# Calculated maximum atomic spin moment and formation energy of crystals of space group Pmmn

What follows is a table of 14 crystals of space group Pmmn together with their maximum atomic spin moment and formation energy. The values are not measured but calculated, using PBE+U as implemented in VASP 6.6.1. The column of mean atomic masses is derived from the formulae and does not depend on the calculations.

| crystal | mean atomic mass (u) | max. spin moment of an atom (μB) | formation energy (eV/atom) |
|---|---|---|---|
| Eu3Pd6Sn5 | 120.57 | 6.74 | −0.69 |
| Eu2Cd2SiP | 97.97 | 6.78 | −0.43 |
| V4Tl3O8 | 62.99 | 1.86 | −1.99 |
| VCrTlO4 | 53.04 | 2.94 | −2.11 |
| CsNa2FeO3 | 40.39 | 4.07 | −1.53 |
| NaCr4TlO8 | 40.24 | 2.96 | −2.06 |
| MnCu2O3 | 38.34 | 4.57 | −1.25 |
| Na5GdO4 | 33.62 | 6.86 | −2.05 |
| RbKCr2F8 | 31.71 | 2.90 | −3.10 |
| SrTi2Mn2O9 | 31.23 | 3.11 | −2.75 |
| K4NaMnO4 | 29.83 | 3.81 | −1.56 |
| CaMgCr4O8 | 28.60 | 2.92 | −2.59 |
| CaTi2Cr2O9 | 27.41 | 2.09 | −2.82 |
| K2CrSiO5 | 26.47 | 2.12 | −2.36 |

Of the crystals listed, Na5GdO4 has the largest maximum atomic spin moment, 6.86 μB, and V4Tl3O8 the smallest, at 1.86 μB. The maximum atomic spin moment and the formation energy tend to go together: where the maximum atomic spin moment is larger, the formation energy is mostly higher as well. A departure from this tendency is seen for SrTi2Mn2O9 and V4Tl3O8. Of the two, SrTi2Mn2O9 has the larger maximum atomic spin moment, 3.11 μB compared with 1.86 μB, whereas its formation energy, −2.75 eV/atom, is lower than the −1.99 eV/atom of V4Tl3O8. With respect to maximum atomic spin moment, Eu2Cd2SiP and Na5GdO4 are almost alike, at 6.78 μB and 6.86 μB, yet the formation energy is −0.43 eV/atom for the one and −2.05 eV/atom for the other.